Computed formation energy, bulk modulus and longitudinal speed of sound for crystals of three elements

Calculated values of the formation energy, bulk modulus and longitudinal speed of sound for 18 crystals of three elements are summarized below. The calculations used r2SCAN as implemented in VASP.

```json
[
  {"crystal": "Co2IrSn3", "structure": "Cmmm", "formation energy (eV/atom)": -0.061, "bulk modulus (GPa)": 154.72, "longitudinal speed of sound (km/s)": 5.03},
  {"crystal": "CdCN2", "structure": "R-3m", "formation energy (eV/atom)": -0.066, "bulk modulus (GPa)": 99.01, "longitudinal speed of sound (km/s)": 5.23},
  {"crystal": "MgPbP2", "structure": "I-42d", "formation energy (eV/atom)": -0.216, "bulk modulus (GPa)": 54.82, "longitudinal speed of sound (km/s)": 4.38},
  {"crystal": "AgInTe2", "structure": "P4/mmm", "formation energy (eV/atom)": -0.235, "bulk modulus (GPa)": 56.27, "longitudinal speed of sound (km/s)": 3.49},
  {"crystal": "HgPb3Te4", "structure": "Pm-3m", "formation energy (eV/atom)": -0.364, "bulk modulus (GPa)": 42.39, "longitudinal speed of sound (km/s)": 2.91},
  {"crystal": "ZrTaSi2", "structure": "P4/mmm", "formation energy (eV/atom)": -0.377, "bulk modulus (GPa)": 139.67, "longitudinal speed of sound (km/s)": 5.47},
  {"crystal": "B4AsP3", "structure": "Amm2", "formation energy (eV/atom)": -0.383, "bulk modulus (GPa)": 163.01, "longitudinal speed of sound (km/s)": 10.28},
  {"crystal": "B4AsP3", "structure": "P-43m", "formation energy (eV/atom)": -0.385, "bulk modulus (GPa)": 163.15, "longitudinal speed of sound (km/s)": 10.29},
  {"crystal": "CdHg2Se3", "structure": "Cmc2_1", "formation energy (eV/atom)": -0.404, "bulk modulus (GPa)": 50.19, "longitudinal speed of sound (km/s)": 3.11},
  {"crystal": "AlIn2P3", "structure": "P3m1", "formation energy (eV/atom)": -0.469, "bulk modulus (GPa)": 74.16, "longitudinal speed of sound (km/s)": 5.59},
  {"crystal": "Mg3Hg2Te5", "structure": "I-4m2", "formation energy (eV/atom)": -0.704, "bulk modulus (GPa)": 38.57, "longitudinal speed of sound (km/s)": 3.26},
  {"crystal": "ZrTaC2", "structure": "P-3m1", "formation energy (eV/atom)": -0.904, "bulk modulus (GPa)": 283.02, "longitudinal speed of sound (km/s)": 7.39},
  {"crystal": "Sc3InN", "structure": "Pm-3m", "formation energy (eV/atom)": -1.295, "bulk modulus (GPa)": 112.68, "longitudinal speed of sound (km/s)": 6.84},
  {"crystal": "CsPbBr3", "structure": "cubic perovskite", "formation energy (eV/atom)": -1.592, "bulk modulus (GPa)": 21.30, "longitudinal speed of sound (km/s)": 2.71},
  {"crystal": "Ca3GeO", "structure": "Pm-3m", "formation energy (eV/atom)": -1.745, "bulk modulus (GPa)": 64.46, "longitudinal speed of sound (km/s)": 6.46},
  {"crystal": "HfTi3N4", "structure": "Pm-3m", "formation energy (eV/atom)": -1.947, "bulk modulus (GPa)": 290.23, "longitudinal speed of sound (km/s)": 8.38},
  {"crystal": "Hf3TiN4", "structure": "Pm-3m", "formation energy (eV/atom)": -1.973, "bulk modulus (GPa)": 288.80, "longitudinal speed of sound (km/s)": 6.64},
  {"crystal": "KNiF3", "structure": "cubic perovskite", "formation energy (eV/atom)": -2.658, "bulk modulus (GPa)": 91.71, "longitudinal speed of sound (km/s)": 6.08}
]
```

Crystals with a higher longitudinal speed of sound tend to have a higher bulk modulus as well, although the trend is not strict. Ca3GeO runs against this trend. Its longitudinal speed of sound is higher than that of Co2IrSn3 (6.46 km/s against 5.03 km/s), yet its bulk modulus is lower (64.46 GPa against 154.72 GPa). One more departure from the trend concerns B4AsP3 (Amm2) and Hf3TiN4, where the crystal with the higher longitudinal speed of sound, B4AsP3 (Amm2) at 10.28 km/s against 6.64 km/s, does not have the expected bulk modulus: its value of 163.01 GPa is lower than the 288.80 GPa found for Hf3TiN4. The 3 crystals that contain lead have a mean bulk modulus of 39.50 GPa, the others one of 137.98 GPa. The values of the bulk modulus span a range between CsPbBr3, at 21.30 GPa, and HfTi3N4, at 290.23 GPa.